For this exercise we computed the electron affinity, band gap and ionisation energy of 6 films with (11-20) faces with LDA, using GPAW with local orbitals, and collected the results in the following table. All calculations start from structures that were relaxed with PBE in a previous step.

```
crystal         crystal structure   film  electron affinity (eV)  band gap (eV)  ionisation energy (eV)
MgTe(11-20)              wurtzite  6.9 Å                    3.53          2.483                    6.01
GaAlP2(11-20)                P3m1  7.8 Å                    3.91          1.888                    5.80
AlGa2P3(11-20)               P3m1  5.8 Å                    5.18          0.497                    5.67
GaInSb2(11-20)               P3m1  6.8 Å                    4.44          0.547                    4.98
CdHgSeS(11-20)                R3m  4.3 Å                    4.30          1.580                    5.88
In2SbAs(11-20)               P3m1  6.8 Å                    4.37          0.724                    5.09
```

Crystals with a higher ionisation energy tend to have a smaller electron affinity. Not every pair follows the trend. Compare AlGa2P3(11-20) and GaInSb2(11-20): the ionisation energy is 5.67 eV for AlGa2P3(11-20) and 4.98 eV for GaInSb2(11-20), while the electron affinity is 5.18 eV and 4.44 eV, so here the electron affinity is larger for the crystal whose ionisation energy is higher.